Listed below are 15 point defects in crystals that contain nitrogen and their maximum atomic spin moment and gap between filled and empty levels, each computed in SIESTA with PBE. Prior to these calculations, the structures had been relaxed using r2SCAN.

```
crystal    crystal structure                                      defect  max. spin moment of an atom (μB)  gap between filled and empty levels (eV)
Sr2BrN                  R-3m                   C-doped, cell of 28 atoms                             0.598                                      0.34
Si3Ge3N8                  C2                  Sb-doped, cell of 28 atoms                             0.220                                      0.00
NaNO3                   R-3c                  Ge-doped, cell of 30 atoms                             0.225                                      0.02
KMgScN2                P-4m2                Mg vacancy, cell of 39 atoms                             0.304                                      0.00
InN              zinc blende                In vacancy, cell of 31 atoms                             0.590                                      0.00
Si5Ge7N16                 P1            N interstitial, cell of 29 atoms                             0.377                                      0.67
NaCNO                    R3m                Na vacancy, cell of 51 atoms                             0.085                                      0.00
Hf2N2O                I4/mmm            N interstitial, cell of 26 atoms                             0.582                                      0.75
Si3N4                  I-43d                  Ga-doped, cell of 28 atoms                             0.097                                      0.00
CaCN2                   R-3m                 C vacancy, cell of 51 atoms                             0.743                                      1.17
SiGe5N8                  I-4  Ge vacancy (site 2 of 2), cell of 27 atoms                             0.644                                      0.03
Mg2SiGeN4                I-4                Si vacancy, cell of 39 atoms                             0.729                                      0.38
Al4InN5                 R-3m            N interstitial, cell of 41 atoms                             0.259                                      0.00
Li4HN                 I4_1/a                   C-doped, cell of 24 atoms                             0.612                                      0.00
Al3InN4                P-43m                  Fe-doped, cell of 32 atoms                             3.820                                      1.30
```

In general, the gap between filled and empty levels is larger where the maximum atomic spin moment is larger. Compare the In vacancy in InN and Ge-doped NaNO3: the maximum atomic spin moment is larger for the In vacancy in InN (0.590 μB against 0.225 μB), whereas the gap between filled and empty levels of the In vacancy in InN is smaller (0.00 eV against 0.02 eV). This does not follow the tendency.